# Computed densities of states near the Fermi level for crystals of two elements

For 20 crystals of two elements, we calculate the densities of states near the Fermi level with PBEsol, running the calculations in GPAW 26.7.0, and collect the results in the table below. We take the mean atomic mass straight from each formula rather than from the calculations.

| crystal | DOS within 0.2 eV of the Fermi level (states/eV per atom) | mean atomic mass (u) |
|---|---|---|
| CdCu (Amm2) | 0.321 | 87.98 |
| Ag3P (P6_3/mmc) | 0.198 | 88.65 |
| WAs2 (Cmc2_1) | 0.211 | 111.23 |
| AlCd (CsCl type) | 0.426 | 69.70 |
| MnNi3 (P4/mmm) | 1.235 | 57.75 |
| Li3Ag (I4/mmm) | 0.365 | 32.17 |
| AlCu (C2/m) | 0.203 | 45.26 |
| CoPb (P6/mmm) | 0.807 | 133.07 |
| YP (P6_3/mmc) | 0.048 | 59.94 |
| NaBi3 (Cu3Au type) | 0.567 | 162.48 |
| BaRh2 (cubic Laves) | 1.318 | 114.38 |
| TiNi (WC type) | 1.370 | 53.28 |
| Ni2B (I4/mcm) | 0.605 | 42.73 |
| Sn2N (I4_1/amd) | 0.412 | 83.81 |
| Na2Au (I4/mcm) | 0.300 | 80.98 |
| MnTe (wurtzite) | 0.653 | 91.27 |
| AlGa (Cmmm) | 0.387 | 48.35 |
| ZnBi2 (P6/mmm) | 0.494 | 161.11 |
| AlNi (C2/m) | 0.519 | 42.84 |
| Sn6O (P-31m) | 0.541 | 104.04 |

This set of crystals reveals no clear connection between the density of states near the Fermi level and the mean atomic mass. Between YP, at 0.048 states/eV per atom, and TiNi, at 1.370 states/eV per atom, lie the densities of states near the Fermi level of all the other crystals.